**Computed distance to the site's neighbours and change in volume per atom of point defects in crystals that contain nickel**

We compute the distance to the site's neighbours and change in volume per atom of 12 point defects in crystals that contain nickel with PET-MAD-S 1.6, using UPET 0.3.1, and collect the results in the table.

| crystal | crystal structure | defect | mean distance to neighbours (Å) | change in volume (%) |
|---|---|---|---|---|
| Ca2NiH4 | Cmmm | Li-doped, cell of 28 atoms | 2.4537 | −1.610 |
| NiBi | NiAs type | Pb-doped, cell of 32 atoms | 2.7247 | −0.264 |
| InNi | CsCl type | Cd-doped, cell of 32 atoms | 2.7229 | −0.158 |
| Ni4W | I4/m | 16.7% Mo | 2.5274 | −0.050 |
| CoNiSi4 | P4/mmm | 6.25% As, −1% biaxial strain in the (001) plane | 2.3285 | 0.971 |
| Ti3NiS6 | R-3 | 16.7% Pt | 2.4811 | 1.170 |
| Al3Ni2 | P-3m1 | Hg-doped, cell of 30 atoms | 2.7363 | 1.533 |
| NiRu | R-3m | 12.5% Pt, −0.8% biaxial strain in the (0001) plane | 2.5986 | 1.813 |
| Ni3S2 | R32 | 25% Cl, −3% biaxial strain in the (0001) plane | 2.3558 | 2.220 |
| Ni3PtSi4 | Pm | 16.7% Pd | 2.6024 | 2.945 |
| YNi2Si2 | I4/mmm | Sb-doped, cell of 25 atoms | 2.5174 | 2.991 |
| NiSi | P2_13 | 25% Au | 2.5999 | 12.490 |

The change in volume per atom does not follow the distance to the site's neighbours in any clear way here. A distance to the site's neighbours of 2.6024 Å for Ni3PtSi4 with 16.7% Pd and 2.5999 Å for NiSi with 25% Au puts the two close together, but the change in volume per atom sets them apart: 2.945 % against 12.490 %.